# Point defects in crystals that contain gallium: defect formation energy and maximum shift of a host atom

For 11 point defects in crystals that contain gallium, the defect formation energy and maximum shift of a host atom were calculated with PET-MAD-S 1.6 in UPET and collected in the table below.

| crystal | crystal structure | defect | defect formation energy (eV) | max. shift of a host atom (Å) |
|---|---|---|---|---|
| GaAlSb2 | P3m1 | He interstitial, cell of 37 atoms | 0.4 | 0.04 |
| AlGaCu | half-Heusler | Cu vacancy, cell of 23 atoms | 1.2 | 0.12 |
| GaInAsN | R3m | Ga interstitial, −1% biaxial strain in the (0001) plane, cell of 29 atoms | 3.0 | 0.24 |
| AlGa2InO6 | R3 | H interstitial, cell of 41 atoms | 0.8 | 0.25 |
| Ga3InSb4 | P-43m | In interstitial, cell of 33 atoms | 1.6 | 2.63 |
| GaRu3 | P6_3/mmc | Ga-on-Ru antisite, cell of 24 atoms | -0.5 | 0.12 |
| Ga6Bi5Sb | Pmm2 | Ga vacancy (site 2 of 4), cell of 23 atoms | 1.6 | 0.37 |
| AlGa4In3P8 | Pm | In vacancy (site 1 of 3), cell of 31 atoms | 4.2 | 0.35 |
| Al5Ga2As7 | C2 | Ga-on-Al antisite (site 3 of 3), cell of 28 atoms | 0.3 | 0.01 |
| GaInSbAs | Pm | Sb vacancy (next to 1 Ga and 3 In), cell of 31 atoms | 1.6 | 0.63 |
| Ga4C | R-3m | Li interstitial, cell of 31 atoms | -0.9 | 0.09 |

A larger maximum shift of a host atom tended to go with a higher defect formation energy in this table. The In interstitial in Ga3InSb4 and the In vacancy in AlGa4In3P8 did not fit this. The maximum shift of a host atom of the In interstitial in Ga3InSb4 was larger (2.63 Å against 0.35 Å), but its defect formation energy, 1.6 eV, was lower than the 4.2 eV of the In vacancy in AlGa4In3P8. Likewise, the Ga-on-Ru antisite in GaRu3 had a larger maximum shift of a host atom than the He interstitial in GaAlSb2, 0.12 Å compared with 0.04 Å. Its defect formation energy, at -0.5 eV, was nevertheless lower than the 0.4 eV recorded for the He interstitial in GaAlSb2. The maximum shift of a host atom ranged from 0.01 Å for the Ga-on-Al antisite in Al5Ga2As7 to 2.63 Å for the In interstitial in Ga3InSb4. The mean maximum shift of a host atom was 0.92 Å for the 4 crystals that contain antimony and 0.17 Å for the rest. All defects were treated as neutral. Their energies refer to atoms exchanged with the pure elements.